# Crystals that contain silicon: formation energy and mean nearest-neighbour distance

This table contains calculated values of the formation energy and mean nearest-neighbour distance for 12 crystals that contain silicon. The calculations were made with PBE in VASP. The mean atomic mass is not a calculated result but follows from the formula.

| crystal | formation energy (eV/atom) | mean nearest-neighbour distance (Å) | mean atomic mass (u) |
|---|---|---|---|
| SiSn (Pm) | 0.1728 | 2.5297 | 73 |
| HgPdSi2 (Cmcm) | 0.0180 | 2.5685 | 91 |
| SrTi2Si2 (P-3m1) | -0.2039 | 2.7185 | 48 |
| NiWSi (Amm2) | -0.2508 | 2.4310 | 90 |
| TiTa2MoSi8 (Pmm2) | -0.3013 | 2.5162 | 61 |
| SrNbRu2Si2 (P4mm) | -0.3247 | 2.5973 | 73 |
| Hf2CoPd2Si4 (Imm2) | -0.3321 | 2.4418 | 82 |
| VSi2 (I4/mmm) | -0.4165 | 2.5662 | 36 |
| SnSiO4 (Pmmm) | -1.8858 | 1.8955 | 35 |
| Si3SnO8 (Imm2) | -2.2597 | 1.8035 | 28 |
| HfWSi4Sn2O16 (P-4m2) | -2.3241 | 1.7245 | 40 |
| HfSiSnO6 (P2) | -2.4637 | 1.7702 | 47 |

Where the mean nearest-neighbour distance is larger, the formation energy is usually higher too. This does not hold for VSi2 and NiWSi. The mean nearest-neighbour distance of VSi2 is larger, 2.5662 Å against 2.4310 Å, while its formation energy is lower, -0.4165 eV/atom against -0.2508 eV/atom. The mean nearest-neighbour distance ranges from 1.7245 Å for HfWSi4Sn2O16 to 2.7185 Å for SrTi2Si2.